## Ionisation energy and band gap for a set of films that contain aluminium

We report here the ionisation energy and band gap of 13 films that contain aluminium. Each value comes from an HSE06@PBE calculation run in GPAW. The geometries were taken from an earlier relaxation with LDA.

```json
[
  {"crystal": "Al2O3(0001)", "crystal structure": "R-3c", "film": "12.9 Å", "ionisation energy (eV)": 7.705, "band gap (eV)": 6.445},
  {"crystal": "Al3GaO6(0001)", "crystal structure": "–", "film": "9 Å, Ga at the surface", "ionisation energy (eV)": 7.503, "band gap (eV)": 5.685},
  {"crystal": "AlN(10-10)", "crystal structure": "wurtzite", "film": "21.4 Å", "ionisation energy (eV)": 6.529, "band gap (eV)": 4.081},
  {"crystal": "Al2CO(11-20)", "crystal structure": "P-6m2", "film": "3.4 Å", "ionisation energy (eV)": 6.119, "band gap (eV)": 3.167},
  {"crystal": "Ga3AlN4(010)", "crystal structure": "Cm", "film": "4.7 Å", "ionisation energy (eV)": 6.300, "band gap (eV)": 2.762},
  {"crystal": "GaAlP2(11-20)", "crystal structure": "P3m1", "film": "7.6 Å", "ionisation energy (eV)": 6.146, "band gap (eV)": 2.531},
  {"crystal": "Al2AsP(11-20)", "crystal structure": "P3m1", "film": "9.8 Å", "ionisation energy (eV)": 5.981, "band gap (eV)": 2.368},
  {"crystal": "GaAlAs2(010)", "crystal structure": "Cm", "film": "7.9 Å", "ionisation energy (eV)": 5.723, "band gap (eV)": 2.213},
  {"crystal": "AlInS3(10-10)", "crystal structure": "P6_3/mmc", "film": "13.5 Å", "ionisation energy (eV)": 6.165, "band gap (eV)": 1.830},
  {"crystal": "AlGa2Sb3(11-20)", "crystal structure": "P3m1", "film": "8.6 Å", "ionisation energy (eV)": 4.926, "band gap (eV)": 1.127},
  {"crystal": "Al2In2As3P(010)", "crystal structure": "Cm", "film": "6.1 Å", "ionisation energy (eV)": 5.559, "band gap (eV)": 0.970},
  {"crystal": "AlGaInAs3(11-20)", "crystal structure": "P3m1", "film": "6.1 Å", "ionisation energy (eV)": 5.472, "band gap (eV)": 0.873},
  {"crystal": "AlIn3As4(010)", "crystal structure": "Cm", "film": "6.3 Å", "ionisation energy (eV)": 5.346, "band gap (eV)": 0.868}
]
```

There is a general tendency for the band gap to be larger in crystals whose ionisation energy is higher. Not every pair follows the rule. For AlInS3(10-10) the ionisation energy is 6.165 eV and for Al2CO(11-20) it is 6.119 eV, yet the band gap of AlInS3(10-10) (1.830 eV) is smaller than that of Al2CO(11-20) (3.167 eV). At the upper end of the band gap column stands Al2O3(0001) with 6.445 eV. At the lower end stands AlIn3As4(010) with 0.868 eV. Averaged over the 3 crystals that contain oxygen, the band gap is 5.099 eV. For the remaining crystals the average is 1.962 eV.